What we had here were 15 films that contain hafnium, and for each of them we calculated the mean nearest-neighbour distance and work function with PBE, using VASP.

```json
[
  {"crystal": "Hf2Ag(100)", "crystal structure": "I4/mmm", "film": "8.0 Å", "mean nearest-neighbour distance (Å)": 2.969, "work function (eV)": 3.47},
  {"crystal": "HfPd3(0001)", "crystal structure": "P6_3/mmc", "film": "20.9 Å", "mean nearest-neighbour distance (Å)": 2.767, "work function (eV)": 4.80},
  {"crystal": "Hf4AlSi3(10-10)", "crystal structure": "–", "film": "13 Å, Al at the surface", "mean nearest-neighbour distance (Å)": 2.699, "work function (eV)": 4.10},
  {"crystal": "HfVSi4(010)", "crystal structure": "Amm2", "film": "3.6 Å", "mean nearest-neighbour distance (Å)": 2.456, "work function (eV)": 4.53},
  {"crystal": "HfNiSi2(100)", "crystal structure": "Pmn2_1", "film": "7.7 Å", "mean nearest-neighbour distance (Å)": 2.432, "work function (eV)": 4.14},
  {"crystal": "Hf3CN2(001)", "crystal structure": "I4/mmm", "film": "20.7 Å", "mean nearest-neighbour distance (Å)": 2.251, "work function (eV)": 2.33},
  {"crystal": "Hf2TaC3(001)", "crystal structure": "I4/mmm", "film": "6.9 Å", "mean nearest-neighbour distance (Å)": 2.232, "work function (eV)": 3.35},
  {"crystal": "HfNb2C3(100)", "crystal structure": "C2/m", "film": "14.4 Å", "mean nearest-neighbour distance (Å)": 2.205, "work function (eV)": 3.55},
  {"crystal": "HfN(001)", "crystal structure": "rock salt", "film": "6.8 Å", "mean nearest-neighbour distance (Å)": 2.204, "work function (eV)": 2.31},
  {"crystal": "Hf2PN(11-20)", "crystal structure": "R-3m", "film": "3.4 Å", "mean nearest-neighbour distance (Å)": 2.174, "work function (eV)": 3.62},
  {"crystal": "HfTiC2(11-20)", "crystal structure": "R-3m", "film": "8.0 Å", "mean nearest-neighbour distance (Å)": 2.155, "work function (eV)": 3.84},
  {"crystal": "HfTiN(010)", "crystal structure": "Cmmm", "film": "11.3 Å", "mean nearest-neighbour distance (Å)": 2.135, "work function (eV)": 3.58},
  {"crystal": "HfTiN2(110)", "crystal structure": "P4/mmm", "film": "4.4 Å", "mean nearest-neighbour distance (Å)": 2.123, "work function (eV)": 2.64},
  {"crystal": "HfMoCN(11-20)", "crystal structure": "P3m1", "film": "6.0 Å", "mean nearest-neighbour distance (Å)": 2.080, "work function (eV)": 3.93},
  {"crystal": "HfTi2N3(10-10)", "crystal structure": "P-3m1", "film": "10.7 Å", "mean nearest-neighbour distance (Å)": 2.061, "work function (eV)": 4.07}
]
```

Here work function did not follow mean nearest-neighbour distance in either direction in any clear way.